## Computed band gap and volume per atom for crystals of space group Cmmm that contain germanium

Calculated values of band gap and volume per atom are given below for 15 crystals of space group Cmmm that contain germanium. All calculations were performed with r2SCAN in VASP. Some of these crystals exist only on paper, and whether all of them can be made is not shown by calculations of this kind.

```
crystal,band gap (eV),volume per atom (Å³)
HfSiGe2O8,3.00,9.724
RuGeO4,0.00,10.028
ZrTi2GeO8,2.32,10.762
Pd2Ru3Si3Ge2,0.00,13.533
W2SiGe,0.00,14.938
Mo2SiGe,0.00,14.880
SiGe3O8,3.11,8.942
ZrSiGe2O8,2.82,9.830
Pt6Si2Ge,0.00,15.870
Hf3GeO8,1.94,10.261
TiSiGe2O8,2.21,9.223
WSiGe,0.00,14.245
GeSnS4,0.00,21.672
HfSiGeSnO8,2.70,10.389
ZrGeO4,1.93,11.169
```

Crystals with a larger volume per atom mostly have a smaller band gap. One exception is given by ZrGeO4 and RuGeO4, with values of volume per atom of 11.169 Å³ and 10.028 Å³ and values of band gap of 1.93 eV and 0.00 eV. Here the crystal with the larger volume per atom, ZrGeO4, has the larger band gap. The band gap increases steadily down the group in the series TiSiGe2O8 2.21 eV, ZrSiGe2O8 2.82 eV, HfSiGe2O8 3.00 eV, in which only one element is varied.